Point defects in crystals that contain aluminium: calculated maximum gap near the Fermi level, change in volume per atom and distance to the site's neighbours

This table covers 10 point defects in crystals that contain aluminium. The columns give maximum gap near the Fermi level, change in volume per atom and distance to the site's neighbours, calculated with PBEsol using VASP.

| crystal | crystal structure | defect | max. gap near the Fermi level (eV) | change in volume (%) | mean distance to neighbours (Å) |
|---|---|---|---|---|---|
| Al3Ga3Sb2P4 | Pmm2 | 8.33% Ge | 0.291 | 0.131 | 2.535 |
| AlInTeC | R3m | 25% As | 0.526 | -3.720 | 2.442 |
| Al3SbAs2 | P3m1 | Te-doped, cell of 24 atoms | 0.854 | 0.267 | 2.707 |
| AlGa3In2N6 | Cm | Sn-doped, cell of 24 atoms | 0.875 | 0.990 | 2.094 |
| AlGa3P4 | P3m1 | 8.33% Si | 0.951 | -0.434 | 2.287 |
| AlAgO2 | P6_3/mmc | Sn-doped, cell of 32 atoms | 0.974 | 4.927 | 2.053 |
| AlN | zinc blende | P-doped, cell of 54 atoms | 2.119 | 2.806 | 2.175 |
| Al5GaN6 | P31m | 20% Cd | 2.300 | 7.694 | 2.224 |
| GaAlN2 | P3m1 | 5.56% O, +0.5% biaxial strain in the (0001) plane | 2.480 | 0.632 | 1.990 |
| AlHO2 | Pnma | 25% Mg | 5.904 | 4.609 | 2.053 |

Sorting by the distance to the site's neighbours roughly sorts the crystals by the maximum gap near the Fermi level in reverse. Al5GaN6 with 20% Cd and Sn-doped AlGa3In2N6 go against the tendency. The distance to the site's neighbours is larger for Al5GaN6 with 20% Cd, at 2.224 Å against 2.094 Å. Its maximum gap near the Fermi level is still larger, at 2.300 eV against 0.875 eV. The 4 crystals that contain nitrogen have a mean distance to the site's neighbours of 2.121 Å. The others average 2.346 Å.